Using UPET with PET-OMAD-S, we obtained the Young's modulus, formation energy and bulk modulus of 15 crystals that contain silicon, listed below.

| crystal | structure | Young's modulus (GPa) | formation energy (eV/atom) | bulk modulus (GPa) |
|---|---|---|---|---|
| Si3Sn2Pb3 | R3m | 49.29 | 0.329 | 44.0 |
| TiVSi4 | F222 | 276.53 | −0.615 | 152.6 |
| ZrSi4GeN8 | C2/m | 426.67 | −0.855 | 255.7 |
| LaSi | Pnma | 82.29 | −0.778 | 66.2 |
| Nb2Si4Ge3C3 | P3m1 | 102.07 | 0.179 | 114.0 |
| Ti2WSi2Ge4 | C2 | 253.33 | −0.415 | 147.5 |
| Pt8Si3Ge | P4/mmm | 147.38 | −0.655 | 210.8 |
| AlRu4Si3 | Im-3m | 293.72 | −0.755 | 236.8 |
| W2MoSi6 | Immm | 393.29 | −0.496 | 210.4 |
| Ti2TaNbMo2Si12 | C2 | 290.46 | −0.618 | 166.7 |
| LaMg3Si2 | P6/mmm | 65.17 | −0.183 | 55.4 |
| Ti2TaNbSi8 | Amm2 | 221.70 | −0.578 | 146.0 |
| TaPt6SiGe | P-6 | 130.30 | −0.483 | 213.4 |
| SiP2 | Pa-3 | 176.76 | −0.198 | 115.3 |
| ZnSiSb2 | R3m | 50.71 | 0.108 | 52.1 |

At the two ends of the Young's modulus range sit ZrSi4GeN8, with 426.67 GPa, and Si3Sn2Pb3, with 49.29 GPa. The bulk modulus and the Young's modulus broadly rise together: where the bulk modulus is higher, the Young's modulus is mostly higher. The trend does not hold for TaPt6SiGe and TiVSi4. Although TaPt6SiGe has the higher bulk modulus (213.4 GPa versus 152.6 GPa), its Young's modulus of 130.30 GPa is lower than the 276.53 GPa of TiVSi4. Likewise, Pt8Si3Ge combines a higher bulk modulus than Ti2WSi2Ge4 (210.8 GPa compared with 147.5 GPa) with a Young's modulus that is lower (147.38 GPa compared with 253.33 GPa). Some of the crystals considered here exist only on paper, and calculations like these cannot show whether all of them can be made.